Listed here are 14 crystals of space group P-62m together with their minimum direct gap and minimum optical phonon frequency, each value having been calculated at the PBE level in VASP.

| crystal | minimum direct gap (eV) | min. optical phonon at Γ (cm⁻¹) |
|---|---|---|
| Lu3CuTe2S3 | 1.5 | 16.50 |
| Mg4PI5 | 1.3 | −129.79 |
| Mg4PCl5 | 2.7 | 70.43 |
| Rb5CuSe3 | 0.4 | 24.83 |
| Ba2H3Se6N | 0.6 | −51.51 |
| NaO | 2.2 | 137.94 |
| LiO | 2.7 | 86.27 |
| K5NaS3 | 1.4 | −51.58 |
| K5LiSe3 | 1.4 | 28.47 |
| BaLiBi | 0.5 | 41.17 |
| KO | 2.1 | 98.59 |
| Mg4PBr5 | 2.1 | 46.27 |
| Ba2H3S6N | 0.8 | −53.66 |
| K4GeCS6 | 1.9 | 31.64 |

The minimum optical phonon frequency ranges from −129.79 cm⁻¹ for Mg4PI5 to 137.94 cm⁻¹ for NaO. As a rule, those crystals whose minimum optical phonon frequency is higher also have a minimum direct gap that is larger. An exception is BaLiBi compared with K5NaS3. Its minimum optical phonon frequency is higher: 41.17 cm⁻¹ versus −51.58 cm⁻¹. Its minimum direct gap is smaller: 0.5 eV versus 1.4 eV. In the table of phonon frequencies, a negative value denotes an imaginary frequency, which indicates that the structure is not stable in the form given.